### Computed band gap and electron affinity across films with (11-20) faces

For 13 films with (11-20) faces we calculated the band gap and electron affinity with PBE in GPAW 26.7.0, and the results are in the table below. Before these calculations, all structures were relaxed with PBEsol.

| crystal | crystal structure | film | band gap (eV) | electron affinity (eV) |
|---|---|---|---|---|
| Al2O3(11-20) | R-3c | 7.2 Å | 3.19 | 3.76 |
| ZnS(11-20) | wurtzite | 7.6 Å | 2.82 | 3.43 |
| Ag2IBr(11-20) | R3m | 4.5 Å | 2.07 | 3.37 |
| CdS(11-20) | wurtzite | 12.4 Å | 1.70 | 4.36 |
| GaAlP2(11-20) | R3m | 7.7 Å | 1.33 | 4.17 |
| CaAlCuSb2(11-20) | P3m1 | 4.4 Å | 1.27 | 3.19 |
| RbBa2PCl2(11-20) | P-6m2 | 8.9 Å | 0.88 | 1.84 |
| Al2PN(11-20) | R3m | 5.2 Å | 0.83 | 4.36 |
| InBP2(11-20) | R3m | 7.3 Å | 0.60 | 4.28 |
| GaInP2(11-20) | R3m | 6.0 Å | 0.52 | 4.78 |
| Cd2Si2AsP3(11-20) | – | 8 Å, As at the surface | 0.50 | 4.50 |
| InN(11-20) | wurtzite | 5.3 Å | 0.41 | 4.75 |
| Al2SbP(11-20) | R3m | 10.3 Å | 0.41 | 4.40 |

Of all crystals in the table, GaInP2(11-20) has the largest electron affinity (4.78 eV) and RbBa2PCl2(11-20) the smallest electron affinity (1.84 eV). On the whole, the electron affinity and the band gap move in opposite directions: a larger electron affinity tends to come with a smaller band gap. Al2O3(11-20) and RbBa2PCl2(11-20) go the other way. Although the electron affinity of Al2O3(11-20) (3.76 eV) is larger than that of RbBa2PCl2(11-20) (1.84 eV), the band gap of Al2O3(11-20) (3.19 eV) is larger than that of RbBa2PCl2(11-20) (0.88 eV).